A comparison of crystals that contain fluorine by volume per atom and band gap on the k-point mesh

My calculations with PBE+U in VASP 6.6.1 gave the volume per atom and band gap on the k-point mesh of the 11 crystals that contain fluorine shown in the table. Zero stands for any gap under 0.1 eV. I did not calculate the mean atomic mass, since it can be worked out from the chemical formula alone.

```
crystal,structure,volume per atom (Å³),mean atomic mass (u),gap on the k-point mesh (eV)
CoSeO3F,P2_1/c,13.0,34.1,1.30
KHfFeF7,Cmcm,14.8,40.6,4.31
K2SrMn2F8,R-3m,18.8,32.9,3.55
CsVOF3,Pbam,18.7,42.8,2.71
Cs3Cr2O2F7,C2/c,19.5,47.7,1.10
MnBiF6,Cmme,13.7,47.2,1.60
LiInNiF6,P-31c,11.8,32.7,4.35
Cs2Fe3SnF12,R-3m,18.1,43.3,1.78
KZn3CoF9,Cc,18.1,33.2,2.70
K2FeNiF7,Imma,14.9,29.6,3.63
NaTi2NiF11,C2/m,13.0,25.8,3.73
```

When I compared the mean atomic mass with the band gap on the k-point mesh, a higher mean atomic mass was most of the time linked to a smaller band gap on the k-point mesh. For KHfFeF7 and K2SrMn2F8, the relation is reversed. The mean atomic mass of KHfFeF7 is higher (40.6 u against 32.9 u), but its band gap on the k-point mesh is larger (4.31 eV against 3.55 eV).